The table below lists the band gaps of 16 crystals that contain oxygen, calculated with WC in ABINIT. The geometries were taken from an earlier relaxation carried out with PBE. The column for mean atomic mass is computed from the formula of each crystal and is independent of the method used.

| crystal | band gap (eV) | mean atomic mass (u) |
|---|---|---|
| ZrHfO4 (P-4m2) | 4.197 | 55.6 |
| ZrHf3O8 (Amm2) | 4.343 | 62.9 |
| Ba2TiWO6 (P4/mmm) | 0.000 | 60.2 |
| ZrSO (half-Heusler) | 1.112 | 46.4 |
| ScPO4 (I4_1/amd) | 4.525 | 23.3 |
| Li2HIO (Pnma) | 4.251 | 31.6 |
| ZrHfO4 (Pc) | 3.841 | 55.6 |
| Sr2HfSnO6 (C2/m) | 3.712 | 56.8 |
| ZrTiSn2O6 (Amm2) | 1.452 | 47.3 |
| Sc2AlBiO6 (R3) | 2.549 | 42.2 |
| LiTiSnSbO6 (R3) | 1.743 | 39.1 |
| ZrHfTi2O8 (C222) | 2.215 | 41.1 |
| PbZrO3 (Amm2) | 2.587 | 69.3 |
| HfSiO4 (P-4m2) | 2.063 | 45.1 |
| SnO2 (P6_222) | 1.780 | 50.2 |
| BaTi2PbO6 (Fm-3m) | 1.825 | 53.6 |

For the crystals listed, the band gap gives no reliable indication of the mean atomic mass. The 5 crystals that contain titanium have a mean band gap of 1.447 eV, compared with 3.178 eV for the remaining ones.

Whether all of these crystals can actually be prepared is not determined by the calculations, and several of them exist only on paper.